**Computed electron affinity, ionisation energy and minimum direct gap across films with (10-10) faces**

For 7 films with (10-10) faces, the electron affinity, ionisation energy and minimum direct gap were calculated with PBEsol using GPAW 26.7.0. The results are given below. Structural relaxation preceded these calculations and was carried out with PBE.

| crystal | crystal structure | film | electron affinity (eV) | ionisation energy (eV) | minimum direct gap (eV) |
|---|---|---|---|---|---|
| CsInI2(10-10) | P-3m1 | 13.4 Å | 2.78 | 5.2 | 2.516 |
| CsTlI2(10-10) | P-3m1 | 9.0 Å | 2.61 | 5.6 | 2.995 |
| Li4ICl3(10-10) | – | 14 Å, I at the surface | 2.33 | 5.7 | 3.383 |
| AlN(10-10) | wurtzite | 16.3 Å | 2.97 | 5.7 | 2.849 |
| ZnSe(10-10) | wurtzite | 7.0 Å | 3.98 | 5.8 | 1.824 |
| ZnS(10-10) | – | 13 Å, S at the surface | 4.00 | 6.1 | 2.094 |
| SiO2(10-10) | P3_121 | 15.9 Å | 4.98 | 7.5 | 2.510 |

SiO2(10-10) shows the highest ionisation energy, 7.5 eV, while CsInI2(10-10) shows the lowest ionisation energy, 5.2 eV. In most cases, a higher ionisation energy goes with a larger electron affinity. Li4ICl3(10-10) and CsInI2(10-10) run against this tendency: Li4ICl3(10-10) has the higher ionisation energy (5.7 eV against 5.2 eV), yet its electron affinity is smaller (2.33 eV against 2.78 eV).